Here are 7 crystals of two elements with their degree of spin polarisation near the Fermi level and mean nearest-neighbour distance. The values come from revTPSS calculations run in VASP.

```json
[
  {"crystal": "NdO", "structure": "zinc blende", "degree of spin polarisation (%)": 93.62, "mean nearest-neighbour distance (Å)": 2.38},
  {"crystal": "Fe3Ge", "structure": "Cu3Au type", "degree of spin polarisation (%)": 48.52, "mean nearest-neighbour distance (Å)": 2.54},
  {"crystal": "Ni3Pt", "structure": "Cu3Au type", "degree of spin polarisation (%)": 69.11, "mean nearest-neighbour distance (Å)": 2.55},
  {"crystal": "MnNi3", "structure": "Cu3Au type", "degree of spin polarisation (%)": 4.61, "mean nearest-neighbour distance (Å)": 2.48},
  {"crystal": "Fe3As", "structure": "Pm-3n", "degree of spin polarisation (%)": 43.32, "mean nearest-neighbour distance (Å)": 2.35},
  {"crystal": "CoMo", "structure": "CsCl type", "degree of spin polarisation (%)": 2.50, "mean nearest-neighbour distance (Å)": 2.58},
  {"crystal": "CoPd", "structure": "WC type", "degree of spin polarisation (%)": 71.66, "mean nearest-neighbour distance (Å)": 2.61}
]
```

Degree of spin polarisation near the Fermi level and mean nearest-neighbour distance don't follow each other in any obvious way here.